The table lists the effective electron mass, refractive index at 589 nm and volume per atom of 15 crystals that contain aluminium. All values were calculated with r2SCAN in VASP.

```
crystal              structure  electron mass (mₑ)  refractive index at 589 nm  volume per atom (Å³)
LaLuAl2O6                P-3m1                0.40                         2.0                 12.23
LaAlO3                    R-3c                0.71                         2.1                 10.88
LaAlO3        cubic perovskite                0.54                         2.1                 10.83
Na3Al2AgB2S8                C2                0.33                         2.3                 19.15
Li2AlGaSe4                 I-4                0.31                         2.4                 23.21
Al2TeS2                 I4_1md                0.50                         2.5                 25.67
AlGa4In3N8                  Pm                0.14                         2.5                 12.80
NaAl2Ag3B2S8                C2                0.26                         2.6                 18.89
AlGaTeSeS                   Cc                0.41                         2.7                 27.39
Al3B3SbP2N3               P31m                0.28                         3.1                 12.33
Al6As5N                   P31m                0.17                         3.2                 20.12
Al3Ga5C6                    Pm                0.25                         3.3                 11.97
AlGa4In3P8                  Pm                0.15                         3.5                 22.25
AlGaCu2Se4                 I-4                0.12                         3.5                 21.72
AlGa4In3As8                 Pm                0.04                         3.8                 24.83
```

The data show a tendency for the effective electron mass and the refractive index at 589 nm to move in opposite directions. A crystal with a larger effective electron mass mostly has a lower refractive index at 589 nm. One exception concerns Al3B3SbP2N3 and AlGa4In3N8. Of the two, Al3B3SbP2N3 has the larger effective electron mass, at 0.28 mₑ compared with 0.14 mₑ. Its refractive index at 589 nm of 3.1 is nevertheless higher than the 2.5 found for AlGa4In3N8.

Across the table, the refractive index at 589 nm is highest for AlGa4In3As8 and lowest for LaLuAl2O6. The two values are 3.8 and 2.0. In the series AlGa4In3N8 2.5, AlGa4In3P8 3.5, AlGa4In3As8 3.8, one element moves down a group while the rest stays fixed. The refractive index at 589 nm rises at every step. Averaged over the 3 crystals that contain lanthanum, the refractive index at 589 nm is 2.1. For the rest of the table the mean is 3.0.